For 7 crystals of space group P3m1 that contain nitrogen, the effective hole mass and effective electron mass were computed with rev-vdW-DF2, using Quantum ESPRESSO. The results are given in the table. The mean atomic mass is included for reference. It is fixed by the formula, not computed.

| crystal | mean atomic mass (u) | hole mass (mₑ) | electron mass (mₑ) |
|---|---|---|---|
| AlGaBN3 | 24.92 | 0.75 | 0.439 |
| ZnPbNCl | 80.51 | 1.15 | 0.338 |
| AuBiNF | 109.74 | 1.38 | 0.414 |
| Al2GaBN4 | 23.82 | 0.50 | 0.334 |
| CuBiNF | 76.38 | 2.20 | 0.745 |
| AlGa2BN4 | 29.16 | 0.83 | 0.287 |
| YGa2BN4 | 36.90 | 1.56 | 0.527 |

Looking at the effective hole mass column, the largest value is 2.20 mₑ for CuBiNF and the smallest is 0.50 mₑ for Al2GaBN4. The effective hole mass and the effective electron mass tend to go together in this table: a larger effective hole mass usually comes with a larger effective electron mass.

Compare ZnPbNCl with AlGaBN3. Although ZnPbNCl has the larger effective hole mass (1.15 mₑ versus 0.75 mₑ), its effective electron mass of 0.338 mₑ is smaller than the 0.439 mₑ of AlGaBN3. Averaged over the 3 crystals that contain aluminium, the effective hole mass is 0.69 mₑ. For the remaining crystals the mean is 1.57 mₑ.